The table below lists estimated Vickers hardness and longitudinal speed of sound for 8 crystals of two elements, all calculated at the MACE-MPA-0 level with MACE.

```
crystal	estimated Vickers hardness (GPa)	longitudinal speed of sound (km/s)
SiC7 (P-43m)	31.3	12.6
SiC (wurtzite)	24.4	11.8
AlN (wurtzite)	16.2	10.0
BSb (zinc blende)	9.1	6.1
SiGe3 (P-4m2)	6.6	5.4
GaP (zinc blende)	6.2	5.8
AlP (Pa-3)	6.2	7.4
AlSb (zinc blende)	3.8	4.6
```

For longitudinal speed of sound, the range runs from 4.6 km/s for AlSb up to 12.6 km/s for SiC7. In general, the longitudinal speed of sound is higher where the estimated Vickers hardness is higher, with some exceptions. The trend does not hold for SiGe3 and AlP. Although SiGe3 has the higher estimated Vickers hardness (6.6 GPa against 6.2 GPa), its longitudinal speed of sound is lower: 5.4 km/s against 7.4 km/s.